The table below lists the distance to the site's neighbours, change in volume per atom and substitution energy of 8 nitrogen-doped crystals that contain selenium. I calculated all values with PBEsol in VASP.

| crystal | crystal structure | defect | mean distance to neighbours (Å) | change in volume (%) | substitution energy (eV) |
|---|---|---|---|---|---|
| Cd4SeS3 | P3m1 | N-doped, cell of 32 atoms | 2.1771 | -2.93 | 3.61 |
| ZnCd2Te2Se | P3m1 | N-doped, cell of 24 atoms | 2.1711 | -5.24 | 3.14 |
| Mg2Zn2Se3S | P3m1 | N-doped, cell of 32 atoms | 2.0111 | -3.22 | 3.03 |
| Mg4Te2SeS | Amm2 | N-doped, cell of 32 atoms | 2.0332 | -3.74 | 3.00 |
| MgCdSeS | Pmm2 | N-doped, cell of 24 atoms | 2.0044 | -5.49 | 2.94 |
| In4SeS3 | Pm | N-doped, cell of 32 atoms | 2.1267 | -3.53 | 2.79 |
| ZnSe | wurtzite | N-doped, cell of 36 atoms | 1.9540 | -3.67 | 2.51 |
| Be3CdSe3S | R3m | N-doped, cell of 32 atoms | 1.6580 | -3.26 | 1.88 |

The highest substitution energy in the table belongs to N-doped Cd4SeS3, at 3.61 eV, and the lowest to N-doped Be3CdSe3S, at 1.88 eV. I see a general tendency for the substitution energy to be higher when the distance to the site's neighbours is larger. It is a tendency, not a law. The tendency does not hold for N-doped In4SeS3 compared with N-doped Mg2Zn2Se3S. Although the distance to the site's neighbours of N-doped In4SeS3 is larger (2.1267 Å against 2.0111 Å), its substitution energy, 2.79 eV, is lower than the 3.03 eV of N-doped Mg2Zn2Se3S. These are neutral defects, with energies counted for atoms exchanged with the pure elements.